Point defects in crystals that contain tin: defect formation energy and maximum shift of a host atom

Listed below are 15 point defects in crystals that contain tin with their defect formation energy and maximum shift of a host atom, all calculated in SIESTA 5.4.2 with LDA.

```
crystal    crystal structure                                                 defect  defect formation energy (eV)  max. shift of a host atom (Å)
HfSnO4                  Cmmm                           Hf vacancy, cell of 23 atoms                          18.3                            0.1
Si3SnO8                 Cmmm             Si vacancy (site 1 of 2), cell of 23 atoms                          13.7                            0.2
SnO2                P4_2/mnm                           Sn vacancy, cell of 23 atoms                           6.8                            0.1
TaSnS4                  P2/m                           Ta vacancy, cell of 23 atoms                           4.9                            0.8
Na4SnO3                   Cc              O vacancy (site 2 of 3), cell of 31 atoms                           4.7                            0.2
SnS2               CdI2 type                      Sn interstitial, cell of 28 atoms                           3.2                            0.5
K2SnO3                  Pnma             O vacancy (next to 1 Sn), cell of 23 atoms                           3.0                            0.2
Si7Sn                  P-43m            Si vacancy (next to 4 Si), cell of 31 atoms                           2.6                            0.5
Sn2TeSeS2               P3m1    Sn vacancy (next to 3 S and 3 Te), cell of 23 atoms                           2.4                            0.8
TiSnSeS3                P3m1                     S-on-Sn antisite, cell of 24 atoms                           1.9                            0.1
SnBiSbTe4                R3m            Te vacancy (next to 3 Sb), cell of 27 atoms                           1.8                            0.2
Ge2SnS3                 P3m1             Ge vacancy (site 2 of 2), cell of 23 atoms                           0.7                            0.2
Mg6SnAs                 Amm2  Mg vacancy (next to 2 As and 10 Mg), cell of 31 atoms                           0.2                            1.2
SiSn3O8                 Cmmm                       H interstitial, cell of 25 atoms                           0.2                            0.4
ZrSn3S8                 C2/m                       H interstitial, cell of 25 atoms                          -0.3                            0.1
```

The defect formation energy and the maximum shift of a host atom vary here without a clear connection. The 6 crystals that contain oxygen have a mean defect formation energy of 7.8 eV. The others average 1.9 eV. At 18.3 eV, the defect formation energy of the Hf vacancy in HfSnO4 is the highest in the table. That of the H interstitial in ZrSn3S8, at -0.3 eV, is the lowest. All defects are treated as neutral. Their energies refer to atoms exchanged with the pure elements.